## Effective hole mass, band gap, density and volume per atom for a set of crystals of three elements

The table below lists the effective hole mass, band gap, density and volume per atom of 9 crystals of three elements, as calculated with PBE+D3 in VASP 6.6.1.

```
crystal           hole mass (mₑ)  band gap (eV)  density (g/cm³)  volume per atom (Å³)
ZnCd3Te4 (P-43m)            0.16           0.79            5.716                33.157
CsRb3H4 (Pm-3m)             0.80           2.47            2.879                28.358
ZnCd3Se4 (P-43m)            0.17           0.70            5.508                27.075
Sr2CdP2 (Ibam)              0.40           1.01            4.324                26.855
Sr2ZnP2 (Ibam)              0.41           0.75            4.077                24.649
ZnCd3S4 (P-43m)             0.33           1.30            4.652                23.687
Ga3InS4 (P3m1)              0.39           1.22            4.069                23.068
SiGeS4 (I-4)                1.26           2.21            2.753                23.018
CaMg4O5 (Immm)              0.83           4.18            3.502                10.304
```

The effective hole mass ranges from 0.16 mₑ for ZnCd3Te4 to 1.26 mₑ for SiGeS4. Crystals with a higher density mostly have a smaller effective hole mass. This does not hold for Sr2CdP2 and Ga3InS4. The density of Sr2CdP2 is higher (4.324 g/cm³ against 4.069 g/cm³), but its effective hole mass is larger (0.40 mₑ against 0.39 mₑ). The mean effective hole mass is 0.27 mₑ among the 4 crystals that contain cadmium and 0.74 mₑ among those that do not. Along ZnCd3S4 0.33 mₑ, ZnCd3Se4 0.17 mₑ, ZnCd3Te4 0.16 mₑ, where only one element moves down its group, each step is accompanied by a fall in the effective hole mass. It is usual for band gaps obtained with PBE+D3 to be smaller than those measured.